Films that contain indium: minimum direct gap and electron affinity

For 17 films that contain indium, the table gives minimum direct gap and electron affinity as calculated with PBEsol in GPAW.

```
crystal             crystal structure                    film  minimum direct gap (eV)  electron affinity (eV)
AlIn2Cu3O6(100)                  C2/m                  14.1 Å                     0.17                    5.54
Ga2InSb3(11-20)                  P3m1                   4.4 Å                     1.28                    3.86
GaIn2Sb3(010)                    Imm2                  20.3 Å                     0.22                    4.23
In2CS(11-20)                     P3m1                   7.6 Å                     0.57                    4.47
GaInAs2(11-20)                    R3m                   4.2 Å                     1.72                    3.65
GaInSb2(11-20)                      –  9 Å, Sb at the surface                     1.13                    3.88
Sc2Al3InN6(10-10)                P31m                   4.9 Å                     1.63                    2.75
Cs2InAgF6(110)                  Fm-3m                   9.6 Å                     2.13                    3.94
In2SbAs(110)                        –  9 Å, As at the surface                     0.64                    4.09
GaInS3(10-10)                     R32                   5.5 Å                     1.94                    4.45
LiInTe2(11-20)                   P3m1                   6.8 Å                     1.32                    4.19
AlIn2SbAs2(11-20)                P3m1                   8.7 Å                     0.96                    3.99
AlGa3In2As6(10-10)               P31m                  18.4 Å                     0.71                    4.18
In2AsN(11-20)                     R3m                   7.7 Å                     0.50                    4.50
AlGaInSb3(11-20)                 P3m1                   8.9 Å                     1.08                    4.02
AlIn5N6(10-10)                   P31m                  10.4 Å                     0.63                    4.80
Ga2In2AsP2N(11-20)                  –   8 Å, N at the surface                     1.01                    4.25
```

The electron affinity mostly falls as the minimum direct gap rises: a larger minimum direct gap tends to mean a smaller electron affinity. GaInS3(10-10) and AlIn2SbAs2(11-20) run against this: GaInS3(10-10) has the larger minimum direct gap (1.94 eV against 0.96 eV), yet its electron affinity is larger (4.45 eV against 3.99 eV). Of all entries, AlIn2Cu3O6(100) has the largest electron affinity (5.54 eV) and Sc2Al3InN6(10-10) the smallest (2.75 eV).